Crystals that contain selenium: calculated band gap, mean nearest-neighbour distance and formation energy

In the table below are the band gap, mean nearest-neighbour distance and formation energy of 7 crystals that contain selenium. These values were not taken from elsewhere but calculated by us with LDA in SIESTA. No calculation stands behind the mean atomic mass, which we obtained from the formula of each crystal. As is usual for LDA, the calculated band gaps are expected to be smaller than those found by measurement.

| crystal | band gap (eV) | mean nearest-neighbour distance (Å) | formation energy (eV/atom) | mean atomic mass (u) |
|---|---|---|---|---|
| Sn3TeSe5 (P3m1) | 0.00 | 2.767 | -0.31 | 97.62 |
| HfTeSe (P3m1) | 0.00 | 2.708 | -1.09 | 128.35 |
| GaInSe2 (P3m1) | 0.32 | 2.543 | -0.52 | 85.62 |
| Zn5Te3Se2 (I-4m2) | 1.04 | 2.529 | -0.34 | 86.76 |
| MgCd2Se2S (P2_1) | 1.49 | 2.496 | -0.84 | 73.19 |
| W2MoSe3S3 (Cm) | 0.78 | 2.433 | -0.85 | 88.52 |
| PtSeS (P2_1/m) | 0.00 | 2.423 | -0.46 | 102.04 |

Although the mean atomic mass of GaInSe2 (85.62 u) is very close to that of Zn5Te3Se2 (86.76 u), the two differ clearly in band gap, with 0.32 eV against 1.04 eV. In most cases, the crystals whose mean atomic mass is higher are those whose band gap is smaller. Against this trend, Zn5Te3Se2 combines a higher mean atomic mass than GaInSe2 (86.76 u versus 85.62 u) with a band gap that is larger (1.04 eV versus 0.32 eV).